Calculations with BLYP in VASP gave the density, band gap and volume per atom of 10 crystals of space group R-3m, which are collected in the table.

| crystal | density (g/cm³) | band gap (eV) | volume per atom (Å³) |
|---|---|---|---|
| MgO | 3.414 | 4.06 | 9.80 |
| Ta3Nb2Ru3 | 12.112 | 0.00 | 17.68 |
| Al2PN | 3.278 | 0.00 | 12.53 |
| MgCN2 | 2.344 | 3.80 | 11.39 |
| LiScF4 | 3.016 | 5.76 | 11.74 |
| Al4C3 | 2.873 | 1.62 | 11.88 |
| Al4Ni | 3.511 | 0.00 | 15.76 |
| CuPt | 14.385 | 0.00 | 14.93 |
| Hf2AlN | 10.070 | 0.00 | 16.41 |
| Al4Cu | 3.495 | 0.00 | 16.29 |

The data show that a larger volume per atom is usually found alongside a higher density. One departure from this concerns MgO and Al4C3. Although the density of MgO is higher, at 3.414 g/cm³ against 2.873 g/cm³, its volume per atom is smaller, at 9.80 Å³ against 11.88 Å³. The density follows from the mean atomic mass and the volume per atom: the first divided by the second, in u per Å³, and multiplied by 1.6605 to convert to g/cm³. The density ranges from 2.344 g/cm³ for MgCN2 to 14.385 g/cm³ for CuPt.